# Work function and density of states near the Fermi level of films with (11-20) faces that contain palladium

The table below has 9 films with (11-20) faces that contain palladium in it. The columns are work function and density of states near the Fermi level. None of it is measured. It all comes from PBE runs in CP2K. The geometries here were relaxed with PBEsol first. These calculations used them as they were.

| crystal | crystal structure | film | work function (eV) | DOS within 0.2 eV of the Fermi level (states/eV per atom) |
|---|---|---|---|---|
| PdIr(11-20) | R-3m | 6.8 Å | 4.7 | 1.7 |
| PdSe(11-20) | NiAs type | 3.8 Å | 4.7 | 1.0 |
| Au5Pd3Pt2(11-20) | – | 7 Å, Pt at the surface | 5.1 | 1.0 |
| AuPd(11-20) | WC type | 7.0 Å | 5.0 | 0.9 |
| NiPd2IrSi2(11-20) | P3m1 | 4.0 Å | 4.8 | 0.7 |
| CoPdO2(11-20) | R-3m | 5.6 Å | 4.5 | 0.7 |
| NiAuPdSn(11-20) | P3m1 | 8.0 Å | 4.6 | 0.6 |
| InAuPdSn(11-20) | P3m1 | 8.4 Å | 4.3 | 0.5 |
| PdPtSnSb(11-20) | P3m1 | 4.1 Å | 4.5 | 0.3 |

Put the work function next to the density of states near the Fermi level. Mostly, when one goes up, so does the other. But look at AuPd(11-20) and PdIr(11-20). AuPd(11-20) has the larger work function, 5.0 eV against 4.7 eV. Yet its density of states near the Fermi level is lower: 0.9 states/eV per atom against 1.7 states/eV per atom. Split the table. The 3 crystals that contain tin have a mean work function of 4.5 eV. The others have 4.8 eV. For the work function, the two ends are Au5Pd3Pt2(11-20) at 5.1 eV and InAuPdSn(11-20) at 4.3 eV.